### Crystals that contain arsenic: elastic constant C12, mean nearest-neighbour distance, estimated Vickers hardness and longitudinal speed of sound

Below are calculated values of elastic constant C12, mean nearest-neighbour distance, estimated Vickers hardness and longitudinal speed of sound for 11 crystals that contain arsenic. The calculations used PET-MAD-S 1.6 in UPET.

```
crystal             C12 (GPa)  mean nearest-neighbour distance (Å)  estimated Vickers hardness (GPa)  longitudinal speed of sound (km/s)
AlGa4As5 (I-4m2)           21                                2.456                                 6                                4.88
Al3Sb2As (I-4m2)           22                                2.586                                 5                                4.91
Ga3In2SbAs4 (R3m)          34                                2.526                                 5                                4.19
Al2GaSbAs2 (P3m1)          36                                2.493                                 5                                4.93
Al3GaSb2As2 (P3m1)         40                                2.520                                 5                                4.87
Ga2InAsP2 (P3m1)           40                                2.427                                 6                                5.02
Al7As5P2 (R3m)             43                                2.421                                 6                                6.15
Al5As3P2 (R3m)             44                                2.407                                 6                                6.34
Al8Sb3As2P3 (P3m1)         44                                2.467                                 5                                5.66
Al3Ga3AsP5 (P3m1)          51                                2.377                                 7                                6.39
Al3AsPN (P3m1)             63                                2.148                                 7                                7.03
```

Al3AsPN has the highest longitudinal speed of sound in the table, at 7.03 km/s. Ga3In2SbAs4 has the lowest, at 4.19 km/s. Crystals with a higher longitudinal speed of sound mostly have a smaller mean nearest-neighbour distance. The tendency has exceptions. Al3Sb2As and Al3GaSb2As2 do not fit the tendency. The longitudinal speed of sound is 4.91 km/s for Al3Sb2As and 4.87 km/s for Al3GaSb2As2. The mean nearest-neighbour distance is 2.586 Å for Al3Sb2As and 2.520 Å for Al3GaSb2As2, so the mean nearest-neighbour distance of Al3Sb2As is larger. Al2GaSbAs2 and AlGa4As5 form a further exception. Al2GaSbAs2 has the higher longitudinal speed of sound, 4.93 km/s against 4.88 km/s, yet its mean nearest-neighbour distance is larger, 2.493 Å against 2.456 Å. Averaged over the 6 crystals that contain phosphorus, the longitudinal speed of sound is 6.10 km/s. Averaged over all others, it is 4.76 km/s.